Distance to the site's neighbours, density of states near the Fermi level and change in volume per atom of point defects in crystals that contain carbon

This table summarizes calculated values of distance to the site's neighbours, density of states near the Fermi level and change in volume per atom for 7 point defects in crystals that contain carbon. Each value comes from LAK, as implemented in VASP.

| crystal | crystal structure | defect | mean distance to neighbours (Å) | DOS within 0.4 eV of the Fermi level (states/eV per atom) | change in volume (%) |
|---|---|---|---|---|---|
| NbC | rock salt | 12.5% Cl | 2.54 | 0.47 | 7.0 |
| TaNbC | P3m1 | 25% V | 2.12 | 0.30 | -2.8 |
| Hf2Ta3C5 | I4/mmm | 20% O | 2.32 | 0.38 | 0.6 |
| Hf2CN | P4/mmm | 25% S | 2.47 | 0.23 | 5.7 |
| ZrTa5C6 | P-3m1 | 16.7% B | 2.28 | 0.29 | 1.4 |
| HfC | I4/mmm | 25% P, +1% biaxial strain in the (001) plane | 2.40 | 0.17 | 4.2 |
| Ti4C3N | Pm-3m | O-doped, cell of 32 atoms | 2.23 | 0.23 | 0.2 |

The change in volume per atom ranges from -2.8 % for TaNbC with 25% V to 7.0 % for NbC with 12.5% Cl. On the whole, the change in volume per atom is larger where the distance to the site's neighbours is larger, although the trend is not strict. Among the departures from this tendency is Hf2Ta3C5 with 20% O. Its distance to the site's neighbours of 2.32 Å exceeds the 2.28 Å of ZrTa5C6 with 16.7% B, whereas its change in volume per atom (0.6 %) is smaller than the 1.4 % found for ZrTa5C6 with 16.7% B. The 3 crystals that contain tantalum have a mean change in volume per atom of -0.3 %, compared with 4.3 % for the rest.